### Crystals that contain scandium compared by band gap and effective hole mass

For 10 crystals that contain scandium, band gap and effective hole mass were computed using WC in SIESTA 5.4.2, and the results are collected below. The mean atomic mass is not a calculated result. It follows directly from the formula. As a rule, WC underestimates band gaps compared with measurement.

```json
[
  {"crystal": "Sc5Ga2N7", "structure": "R-3m", "mean atomic mass (u)": 33.0, "band gap (eV)": 0.5, "hole mass (mₑ)": 0.67},
  {"crystal": "Sc5In2N7", "structure": "R-3m", "mean atomic mass (u)": 39.5, "band gap (eV)": 0.7, "hole mass (mₑ)": 0.40},
  {"crystal": "ScAlGaInSe6", "structure": "R3", "mean atomic mass (u)": 73.0, "band gap (eV)": 0.8, "hole mass (mₑ)": 0.94},
  {"crystal": "Sc2AlGaN4", "structure": "Cm", "mean atomic mass (u)": 30.3, "band gap (eV)": 0.9, "hole mass (mₑ)": 0.43},
  {"crystal": "ScAlGa2O6", "structure": "C2/m", "mean atomic mass (u)": 30.7, "band gap (eV)": 1.7, "hole mass (mₑ)": 1.10},
  {"crystal": "NaSc2AgO4", "structure": "C2/m", "mean atomic mass (u)": 35.6, "band gap (eV)": 2.3, "hole mass (mₑ)": 1.85},
  {"crystal": "ScGaO3", "structure": "P3m1", "mean atomic mass (u)": 32.5, "band gap (eV)": 2.5, "hole mass (mₑ)": 0.90},
  {"crystal": "ScInSi2O7", "structure": "C2", "mean atomic mass (u)": 29.8, "band gap (eV)": 3.4, "hole mass (mₑ)": 2.30},
  {"crystal": "Sc2AlInO6", "structure": "R3", "mean atomic mass (u)": 32.8, "band gap (eV)": 3.6, "hole mass (mₑ)": 1.61},
  {"crystal": "Y2ScAlO6", "structure": "C2/m", "mean atomic mass (u)": 34.6, "band gap (eV)": 4.2, "hole mass (mₑ)": 1.03}
]
```

In general, band gap and effective hole mass go up together here, with a few departures. Compare Y2ScAlO6 with NaSc2AgO4. The band gap of Y2ScAlO6 is 4.2 eV, that of NaSc2AgO4 2.3 eV, and yet the effective hole mass of Y2ScAlO6 (1.03 mₑ) is smaller than that of NaSc2AgO4 (1.85 mₑ).

Between Sc5In2N7 (0.40 mₑ) and ScInSi2O7 (2.30 mₑ) lies the whole spread of effective hole mass in this table. Mean effective hole mass: 0.50 mₑ for the 3 crystals that contain nitrogen, 1.39 mₑ for all others.